Results for crystals that contain carbon: density and volume per atom

For 13 crystals that contain carbon, the density and volume per atom were calculated with r2SCAN using the unnamed plane-wave code. The results are collected in the following table.

```
crystal	structure	density (g/cm³)	volume per atom (Å³)
K4GeCS6	P-62m	2.1	28.28
Si6SnC	Pm	3.3	18.94
Si2SnC	Pmn2_1	4.3	17.85
ZrC	P6_3mc	5.2	16.41
Sc3GeC2	P6_3/mmc	4.1	15.55
Al4SnC2	R3m	3.9	15.37
NbRuMoC	P-6m2	9.4	13.31
Si2C	P3m1	3.0	12.78
Mo2C	Pbcn	9.1	12.41
MoSiC2	P-4m2	5.2	11.74
Ta3Al4C6	R-3m	8.3	11.18
HfTa3CN3	Amm2	14.6	11.04
TiTaNbC3	I4mm	9.1	10.87
```

Of all crystals listed, K4GeCS6 shows the largest volume per atom (28.28 Å³). At the other end of the range stands TiTaNbC3, with 10.87 Å³. The density and the volume per atom show a broad tendency to run in opposite directions. Crystals with a higher density mostly have a smaller volume per atom. The trend does not hold for all pairs. The density of Si2SnC is higher than that of Si2C (4.3 g/cm³ against 3.0 g/cm³), but its volume per atom is larger (17.85 Å³ against 12.78 Å³). Although the atoms of Si2SnC occupy more volume than those of Si2C, Si2SnC has the higher density. This follows entirely from the mean atomic mass, which is 46.7 u for Si2SnC and 22.7 u for Si2C.